Listed here are volume per atom, band gap and density for 13 crystals that contain lead. The values were obtained from calculations with PBE in Quantum ESPRESSO.

```
crystal,volume per atom (Å³),band gap (eV),density (g/cm³)
SrZrHfPbO6 (R3m),14.64,3.567,7.494
BaPbSO5 (Cm),17.82,3.508,5.318
BaHf2PbO6 (P4/mmm),14.69,3.349,9.018
TiSnPb2O6 (Imm2),13.61,2.446,8.258
MgMoPb2O6 (C2/m),12.97,1.443,8.073
Si9Pb (I-4),21.97,0.500,3.476
PtPb3S8 (R-3m),26.24,0.260,5.659
Sr3PbO (Pm-3m),28.19,0.000,5.727
Si2Pb (C2/m),26.52,0.000,5.497
SnPbSeS (P4/mmm),27.57,0.000,6.580
CaPbP (P-6m2),27.41,0.000,5.619
AlPb (R-3m),25.69,0.000,7.569
Ge2SnPb3 (P3m1),35.61,0.000,6.883
```

The mean band gap is 2.385 eV for the 6 crystals that contain oxygen and 0.109 eV for all others. In general, the band gap is smaller where the volume per atom is larger. Not all crystals follow this pattern. For BaPbSO5, the volume per atom is 17.82 Å³ and thus larger than the 12.97 Å³ of MgMoPb2O6, while the band gap of BaPbSO5 (3.508 eV) is larger than that of MgMoPb2O6 (1.443 eV).